We look at 12 crystals that contain carbon in this table. The density of states near the Fermi level, bulk modulus, shear modulus and elastic constant C44 were calculated with PBE, using the unnamed code.

| crystal | structure | DOS within 0.2 eV of the Fermi level (states/eV per atom) | bulk modulus (GPa) | shear modulus (GPa) | C44 (GPa) |
|---|---|---|---|---|---|
| HgPd3C | Pm-3m | 0.7 | 165 | 24.39 | 15 |
| Lu2Sc6CN | Fm-3m | 1.7 | 77 | 27.49 | 31 |
| GePb4C3 | P-43m | 0.2 | 61 | 31.61 | 39 |
| SnC | R-3m | 0.1 | 93 | 39.32 | 13 |
| GeSn3C2 | I-4m2 | 0.1 | 83 | 44.66 | 58 |
| Si3Ge2C | P3m1 | 0.1 | 87 | 55.56 | 58 |
| Sc6Al2CN | Fm-3m | 0.3 | 105 | 85.56 | 83 |
| Co3HgC | Pm-3m | 1.1 | 211 | 92.81 | 84 |
| TaNb2C3 | P-6m2 | 0.8 | 277 | 112.08 | 53 |
| TiC | rock salt | 0.1 | 252 | 180.42 | 171 |
| Hf3TiC2N2 | P4mm | 0.2 | 245 | 188.06 | 172 |
| VC | rock salt | 0.6 | 307 | 218.18 | 196 |

Compare the elastic constant C44 with the shear modulus. On the whole, a higher elastic constant C44 comes with a higher shear modulus. Lu2Sc6CN and SnC break the pattern. Lu2Sc6CN has the higher elastic constant C44, at 31 GPa against 13 GPa. Its shear modulus, 27.49 GPa, is lower than the 39.32 GPa of SnC. Also look at Sc6Al2CN and TaNb2C3. With 83 GPa, Sc6Al2CN has a higher elastic constant C44 than TaNb2C3, which has 53 GPa. The shear modulus does not follow. It is 85.56 GPa for Sc6Al2CN and 112.08 GPa for TaNb2C3. So the shear modulus of Sc6Al2CN is lower.